This table holds substitution energy and distance to the site's neighbours for 14 point defects in crystals that contain germanium. The values come from r2SCAN+D3(BJ) calculations run in the unnamed plane-wave code.

| crystal | crystal structure | defect | substitution energy (eV) | mean distance to neighbours (Å) |
|---|---|---|---|---|
| Hf3Ge3N8 | Imm2 | O-doped, cell of 28 atoms | -2.270 | 2.1331 |
| GeSe2 | I-42d | In-doped, cell of 48 atoms | 0.218 | 2.5798 |
| Si2GeN4 | Imma | S-doped, cell of 28 atoms | 4.198 | 2.2063 |
| Ge3Sn | Pmn2_1 | As-doped, cell of 32 atoms | 0.316 | 2.5274 |
| ZrGeTe4 | Cmc2_1 | Sb-doped, cell of 36 atoms | 0.951 | 2.9188 |
| Ti2SiGe | Pmmm | Al-doped, −1.2% biaxial strain in the (100) plane, cell of 32 atoms | 0.108 | 2.7445 |
| GeBiTe3 | P-31m | Sb-doped, cell of 30 atoms | 0.445 | 3.1088 |
| GeO2 | rutile | Nb-doped, cell of 24 atoms | -1.938 | 2.0046 |
| Ge3N4 | P31c | B-doped, cell of 28 atoms | 0.772 | 1.6040 |
| SiGeSn2O8 | Imm2 | Sb-doped, cell of 48 atoms | 2.459 | 1.9982 |
| BaMgAgGe2 | I-4m2 | In-doped, cell of 45 atoms | 0.360 | 2.8103 |
| Si4GeC3 | P-43m | Ga-doped, cell of 64 atoms | 0.954 | 2.1359 |
| ZnGeAs2 | I-42d | Si-doped, cell of 40 atoms | -0.209 | 2.3624 |
| Ge | diamond | Re-doped, cell of 32 atoms | 3.146 | 2.4060 |

The largest distance to the site's neighbours in the table belongs to Sb-doped GeBiTe3, at 3.1088 Å. At the other end is B-doped Ge3N4, with 1.6040 Å. We see no clear relation between the substitution energy and the distance to the site's neighbours here. The substitution energy hardly differs between Sb-doped ZrGeTe4 and Ga-doped Si4GeC3, at 0.951 eV and 0.954 eV, while the distance to the site's neighbours is 2.9188 Å for Sb-doped ZrGeTe4 and 2.1359 Å for Ga-doped Si4GeC3. For the 3 crystals that contain nitrogen, the mean distance to the site's neighbours is 1.9811 Å. For all other crystals it is 2.5088 Å.

The defects are neutral, and their energies refer to atoms exchanged with the pure elements.